### Mean nearest-neighbour distance, layer spacing and energy above the bulk for a set of sheets that contain germanium

Calculations with SevenNet-l3i5+D3(BJ), performed in SevenNet, yield the mean nearest-neighbour distance, layer spacing and energy above the bulk of the 6 sheets that contain germanium listed below.

| crystal | form | mean nearest-neighbour distance (Å) | layer spacing (Å) | energy above the bulk (J/m²) |
|---|---|---|---|---|
| GaGeTe | 2 layers | 2.517 | 11.5899 | 0.3 |
| GeP | 3 layers | 2.354 | 5.8111 | 0.5 |
| CdGeCl6 | 2 layers | 2.363 | 5.7253 | 0.2 |
| GeAs | 2 layers | 2.467 | 6.4442 | 0.5 |
| GeSnBi4Te8 | 2 layers | 3.028 | 13.8436 | 0.5 |
| SiGe2P3 | 2 layers | 2.313 | 6.3669 | 0.5 |

A larger layer spacing goes, as a rule, with a larger mean nearest-neighbour distance. The tendency does not hold for SiGe2P3 and CdGeCl6. With a layer spacing of 6.3669 Å, SiGe2P3 exceeds CdGeCl6 (5.7253 Å), but the mean nearest-neighbour distance of SiGe2P3, 2.313 Å, is smaller than that of CdGeCl6, 2.363 Å. The largest mean nearest-neighbour distance in the table belongs to GeSnBi4Te8, with 3.028 Å, and the smallest to SiGe2P3, with 2.313 Å.